The table below lists the maximum zone-centre phonon frequency without LO shift, formation energy, density and minimum optical phonon frequency of 6 crystals of space group P3_121 that contain oxygen, which I calculated with MACE-MPA-0 in MACE 0.3.16.

| crystal | max. phonon at Γ, no LO shift (cm⁻¹) | formation energy (eV/atom) | density (g/cm³) | min. optical phonon at Γ (cm⁻¹) |
|---|---|---|---|---|
| InNO4 | 953.6 | −0.6330 | 5.0 | 53.2 |
| GaSbO4 | 792.5 | −1.5665 | 4.4 | 25.7 |
| GeO2 | 851.1 | −1.7903 | 4.0 | 103.6 |
| Li2SiPbO4 | 859.9 | −2.2832 | 5.4 | −38.3 |
| CaLi2SiO4 | 942.6 | −2.8167 | 2.7 | 97.8 |
| TiO2 | 922.3 | −3.1757 | 2.2 | 74.7 |

As a rough rule, the higher the density, the lower the minimum optical phonon frequency, with some exceptions. I would point to GeO2 and TiO2 as a case that goes against this. Although GeO2 has the higher density (4.0 g/cm³, compared with 2.2 g/cm³), its minimum optical phonon frequency (103.6 cm⁻¹) is higher than that of TiO2 (74.7 cm⁻¹). If we sort the table by density, TiO2 comes at one end with 2.2 g/cm³ and Li2SiPbO4 at the other with 5.4 g/cm³.

In this table I list imaginary phonon frequencies as negative numbers. A negative entry therefore tells us that the structure is not stable in this form.